Crystals of space group Fm-3m that contain chlorine: computed lattice parameter a and band gap

We calculated lattice parameter a and band gap for 6 crystals of space group Fm-3m that contain chlorine with optB88-vdW in CP2K, and the results are collected in the table below. Mean atomic mass is listed for reference only. It comes from the formula, not from the calculations.

```
crystal     mean atomic mass (u)    a (Å)  band gap (eV)
Cs2AgBiCl6                 79.54  10.8635          1.718
Cs2NaAlCl6                 52.85  10.2575          3.953
Cs2AuSbCl6                 79.72  10.7476          0.210
Cs2InAgCl6                 70.12  10.5551          0.931
Cs2SnCl6                   66.36  10.3579          2.119
Cs2AlAgCl6                 61.34  10.2531          2.293
```

Of all the crystals listed, Cs2AgBiCl6 has the largest lattice parameter a (10.8635 Å) and Cs2AlAgCl6 the smallest (10.2531 Å). Sorting by lattice parameter a mostly sorts by mean atomic mass as well: crystals with a larger lattice parameter a generally show a higher mean atomic mass. Cs2AgBiCl6 and Cs2AuSbCl6 are a case where it does not hold. Cs2AgBiCl6 has 10.8635 Å for lattice parameter a and Cs2AuSbCl6 has 10.7476 Å, yet the mean atomic mass of Cs2AgBiCl6 is lower, at 79.54 u against 79.72 u.